## Outward shift of the neighbours and maximum gap near the Fermi level for a set of point defects in crystals that contain selenium

Listed here are 20 point defects in crystals that contain selenium with their outward shift of the neighbours and maximum gap near the Fermi level, all calculated at the r2SCAN+D3(BJ) level using VASP.

```
crystal      crystal structure                                                      defect  mean outward shift of neighbours (Å)  max. gap near the Fermi level (eV)
SiSe2                   P2_1/c                  Si vacancy (site 2 of 2), cell of 23 atoms                                 -0.18                                2.15
As2Se3                    C2/m                  Se vacancy (site 1 of 3), cell of 29 atoms                                 -0.16                                0.92
Mo2Se3S                   P3m1                          Se-on-S antisite, cell of 24 atoms                                  0.03                                0.90
HfSnSeS3                  P3m1                   S vacancy (site 1 of 3), cell of 23 atoms                                  0.02                                0.89
HfSn2SeS5                 P3m1                   S vacancy (site 2 of 5), cell of 35 atoms                                  0.01                                0.89
HfSnSe3S                  P3m1                          S-on-Hf antisite, cell of 24 atoms                                 -0.08                                0.79
Sn4SeS7                   P3m1                   S vacancy (site 3 of 7), cell of 35 atoms                                  0.07                                0.79
Zr2Se3S                     Cm                          Se-on-S antisite, cell of 36 atoms                                  0.03                                0.68
Ga2SeS                   P-6m2  S-on-Ga antisite (next to 1 Ga and 3 Se), cell of 32 atoms                                  0.20                                0.63
GaInSe2                   P3m1                  Se vacancy (site 4 of 4), cell of 31 atoms                                 -0.25                                0.62
ZrSnSe4                  P-3m1                                Sn vacancy, cell of 23 atoms                                 -0.04                                0.54
W2Mo2Se3S5                P3m1                   S vacancy (site 5 of 5), cell of 35 atoms                                 -0.03                                0.54
GeSn3Se4S4               P-3m1         Sn vacancy (next to 3 S and 3 Se), cell of 35 atoms                                 -0.22                                0.51
W3MoSe5S3                 P3m1                  Se vacancy (site 5 of 5), cell of 35 atoms                                 -0.09                                0.45
WSeS                     P-6m2                  Se vacancy (site 2 of 2), cell of 35 atoms                                 -0.09                                0.42
W2SeS3                   P-3m1                                Se vacancy, cell of 35 atoms                                 -0.07                                0.42
Sn2SeS3                   P3m1                                Se vacancy, cell of 23 atoms                                  0.00                                0.42
Al4Se3S                     Cm                          Al-on-S antisite, cell of 32 atoms                                  0.38                                0.40
Mo2SeS3                   Pmm2                   S vacancy (site 2 of 3), cell of 23 atoms                                 -0.03                                0.32
BiSb3Te3Se3                R3m                  Te vacancy (site 3 of 3), cell of 29 atoms                                 -0.12                                0.23
```

The outward shift of the neighbours ranges from -0.25 Å for the Se vacancy in GaInSe2 to 0.38 Å for the Al-on-S antisite in Al4Se3S. Knowing the maximum gap near the Fermi level of a crystal here says little about its outward shift of the neighbours.